**Survey of density, bulk modulus, transverse speed of sound and volume per atom across crystals of two elements**

Calculations with r2SCAN in VASP provided the density, bulk modulus, transverse speed of sound and volume per atom of 15 crystals of two elements, which are presented in the following table.

```
crystal,structure,density (g/cm³),bulk modulus (GPa),transverse speed of sound (km/s),volume per atom (Å³)
MoO3,P4/nmm,4.22,114,4.24,14.17
HfN,zinc blende,10.99,210,2.92,14.54
NbPt,R-3m,14.60,231,2.33,16.38
HfIr3,Cu3Au type,20.47,304,2.88,15.32
Pd3Ru,Cu3Au type,11.98,221,2.72,14.56
Mg3Bi2,P-3m1,5.87,41,1.70,27.76
TaSi,rock salt,10.28,170,2.78,16.89
HfAl3,Cu3Au type,6.44,115,3.37,16.72
Mg2Cu,antifluorite,3.08,49,2.09,20.15
YPd3,Cu3Au type,9.84,139,2.46,17.22
TiOs,CsCl type,13.49,268,3.29,14.66
Ni4W,I4/m,12.21,259,2.91,11.38
CoIr3,Cu3Au type,19.75,351,3.24,13.36
TiRu,CsCl type,8.55,231,3.73,14.46
MgF2,rutile,3.21,109,4.21,10.73
```

The highest transverse speed of sound in the table belongs to MoO3, with 4.24 km/s. At the other end of the range lies Mg3Bi2, with 1.70 km/s. On the whole, a higher transverse speed of sound is accompanied by a smaller volume per atom. HfAl3 and Pd3Ru go against this tendency. HfAl3 has the higher transverse speed of sound of the two (3.37 km/s against 2.72 km/s). Yet its volume per atom is larger: 16.72 Å³ against 14.56 Å³.